Computed gap between filled and empty levels and defect formation energy of point defects in crystals that contain tellurium

For 16 point defects in crystals that contain tellurium I calculated the gap between filled and empty levels and defect formation energy with PBE, running the calculations in VASP. The results are in the table that follows.

<table>
<tr><th>crystal</th><th>crystal structure</th><th>defect</th><th>gap between filled and empty levels (eV)</th><th>defect formation energy (eV)</th></tr>
<tr><td>SnPb3TeSe2S</td><td>Pmmm</td><td>Pb-on-S antisite, cell of 32 atoms</td><td>0.00</td><td>2.690</td></tr>
<tr><td>SnSb2Te4</td><td>–</td><td>Sn vacancy, sheet, cell of 27 atoms</td><td>0.00</td><td>1.378</td></tr>
<tr><td>InBi2SbTe3Se3</td><td>–</td><td>Sb-on-Bi antisite (next to 4 Se and 2 Te), sheet, cell of 20 atoms</td><td>0.66</td><td>0.317</td></tr>
<tr><td>Si2TeS3</td><td>C2</td><td>S-on-Te antisite, cell of 36 atoms</td><td>2.27</td><td>-0.861</td></tr>
<tr><td>Cd2Hg3Te3Se2</td><td>Cm</td><td>F interstitial, cell of 31 atoms</td><td>0.00</td><td>-1.888</td></tr>
<tr><td>ZnTe</td><td>I-4m2</td><td>Te interstitial, +1.2% biaxial strain in the (001) plane, cell of 33 atoms</td><td>0.82</td><td>2.356</td></tr>
<tr><td>WTe2</td><td>–</td><td>W vacancy, sheet, cell of 35 atoms</td><td>0.00</td><td>3.087</td></tr>
<tr><td>SrHfSb2Te2</td><td>P4mm</td><td>Hf-on-Sb antisite, cell of 24 atoms</td><td>0.00</td><td>0.092</td></tr>
<tr><td>CdTe</td><td>zinc blende</td><td>Te interstitial, cell of 33 atoms</td><td>0.38</td><td>2.627</td></tr>
<tr><td>GeSb2Te2S2</td><td>–</td><td>Te-on-S antisite (3-fold site), sheet, cell of 28 atoms</td><td>0.13</td><td>0.019</td></tr>
<tr><td>Te</td><td>P3_121</td><td>F interstitial, cell of 28 atoms</td><td>0.00</td><td>-1.462</td></tr>
<tr><td>ZnCdTe2</td><td>P3m1</td><td>Te interstitial, cell of 37 atoms</td><td>0.46</td><td>1.560</td></tr>
<tr><td>Li2AlGaTe4</td><td>I-4</td><td>Al-on-Ga antisite, cell of 32 atoms</td><td>1.77</td><td>-0.359</td></tr>
<tr><td>HgCdTe2</td><td>P-4m2</td><td>Hg vacancy, cell of 31 atoms</td><td>0.00</td><td>1.623</td></tr>
<tr><td>Mg4Te3S</td><td>P-4m2</td><td>Mg vacancy (next to 4 Te), +0.75% biaxial strain in the (001) plane, cell of 31 atoms</td><td>0.68</td><td>3.276</td></tr>
<tr><td>GaTe</td><td>–</td><td>Ga vacancy, sheet, cell of 35 atoms</td><td>0.00</td><td>1.446</td></tr>
</table>

If I sort the crystals by defect formation energy, the gaps between filled and empty levels show no clear pattern along the list. The defect formation energy ranges from -1.888 eV for the F interstitial in Cd2Hg3Te3Se2 to 3.276 eV for the Mg vacancy in Mg4Te3S.

The defects are neutral, and their energies are for atoms exchanged with the pure elements.